The table below lists the minimum optical phonon frequency, maximum zone-centre phonon frequency without LO shift and band gap of 7 crystals of space group Pmm2, as calculated with PW91 in SIESTA.

\begin{tabular}{lrrr}
\hline
crystal & min. optical phonon at Γ (cm⁻¹) & max. phonon at Γ, no LO shift (cm⁻¹) & band gap (eV) \\
\hline
SrSnS2 & -77 & 224 & 0.37 \\
Cd4PTe2Br & 23 & 319 & 0.26 \\
BaZr2PbO6 & 50 & 703 & 3.25 \\
CuAg5Sn2 & 50 & 165 & 0.00 \\
GaInSbP & 55 & 290 & 0.00 \\
BaZr2SnO6 & 59 & 691 & 2.97 \\
MnFe3 & 166 & 283 & 0.00 \\
\hline
\end{tabular}

As a rule, though not without exceptions, the maximum zone-centre phonon frequency without LO shift is higher for those crystals whose band gap is larger. An exception to this is found in SrSnS2 and GaInSbP. The band gap of SrSnS2 is larger (0.37 eV against 0.00 eV), yet its maximum zone-centre phonon frequency without LO shift is lower, at 224 cm⁻¹ compared with 290 cm⁻¹. With PW91, the calculated band gaps are usually smaller than the measured ones. It should be observed that the negative entries in the phonon table stand for imaginary frequencies. Their presence means that the structure is unstable in this form. These calculations say nothing about whether each crystal can be made. Some of the crystals considered exist only on paper.